The table lists the mean nearest-neighbour distance and surface energy of 16 films that contain antimony, calculated with PBEsol in VASP.

| crystal | crystal structure | film | mean nearest-neighbour distance (Å) | surface energy (J/m²) |
|---|---|---|---|---|
| Al6Sb3AsP2(010) | Cm | 6.2 Å | 2.444 | 0.72 |
| Al6SbAs5(10-10) | P31m | 18.3 Å | 2.461 | 0.71 |
| InNi2Sb(100) | Pmn2_1 | 3.8 Å | 2.490 | 1.11 |
| GaIn4Sb2P3(11-20) | R3m | 8.5 Å | 2.544 | 0.42 |
| Al5Sb3As2(100) | I-4m2 | 6.3 Å | 2.548 | 0.71 |
| Ga3Sb2As(11-20) | P3m1 | 6.3 Å | 2.549 | 0.59 |
| Ga4Sb3As(010) | Cm | 6.4 Å | 2.550 | 0.59 |
| AlIn2SbAs2(010) | Imm2 | 4.3 Å | 2.562 | 0.49 |
| Al3Ga2Sb4P(11-20) | R3m | 6.4 Å | 2.564 | 0.62 |
| GaSb(11-20) | wurtzite | 6.5 Å | 2.635 | 0.51 |
| In2SbAs(11-20) | R3m | 6.7 Å | 2.682 | 0.49 |
| Al2InSb3(100) | I-4m2 | 8.9 Å | 2.692 | 0.55 |
| InAlSb2(11-20) | P3m1 | 6.7 Å | 2.702 | 0.48 |
| GaIn2Sb3(11-20) | P3m1 | 6.8 Å | 2.738 | 0.48 |
| Sb2Te3(010) | Immm | 6.3 Å | 2.846 | 0.24 |
| BiSb(001) | P2/m | 6.4 Å | 2.896 | 0.27 |

InNi2Sb(100) had the highest surface energy, at 1.11 J/m², and Sb2Te3(010) the lowest, at 0.24 J/m². Crystals with a higher surface energy mostly had a smaller mean nearest-neighbour distance. Against this, Al2InSb3(100) had a higher surface energy than GaIn4Sb2P3(11-20) (0.55 J/m² and 0.42 J/m²), while its mean nearest-neighbour distance was larger (2.692 Å and 2.544 Å).